For 10 crystals that contain carbon, the mean nearest-neighbour distance and Fermi velocity were calculated with PBE, using VASP, and are collected in the table.

| crystal | structure | mean nearest-neighbour distance (Å) | mean Fermi velocity (×10⁵ m/s) |
|---|---|---|---|
| SrGeCO | P3m1 | 2.1309 | 1.98 |
| Ti2CN | Imm2 | 2.1598 | 2.56 |
| NbVBC | R3m | 2.1612 | 3.61 |
| Mo2GeC | P-4m2 | 2.1358 | 3.79 |
| NbWC | R3m | 2.1470 | 4.84 |
| ZrTiC2 | R-3m | 2.2438 | 5.49 |
| NbAlSiC | R3m | 2.2569 | 5.76 |
| HfWCN | R3m | 2.2049 | 6.45 |
| TiTaC2 | R-3m | 2.2002 | 6.62 |
| ZrTaC2 | R-3m | 2.2724 | 7.19 |

At the top of the range in mean nearest-neighbour distance stands ZrTaC2 with 2.2724 Å. At the bottom stands SrGeCO with 2.1309 Å. Where the Fermi velocity is higher, the mean nearest-neighbour distance is usually larger too. One exception is given by Mo2GeC and Ti2CN, with values of Fermi velocity of 3.79 ×10⁵ m/s and 2.56 ×10⁵ m/s and values of mean nearest-neighbour distance of 2.1358 Å and 2.1598 Å. Here the crystal with the higher Fermi velocity, Mo2GeC, has the smaller mean nearest-neighbour distance. Against the tendency as well, a mean nearest-neighbour distance of 2.1470 Å is computed for NbWC, which is smaller than the 2.1612 Å of NbVBC, although the Fermi velocity of NbWC (4.84 ×10⁵ m/s) is higher than that of NbVBC (3.61 ×10⁵ m/s). Some of these crystals exist only on paper, and whether all of them can be made is not shown by calculations of this kind.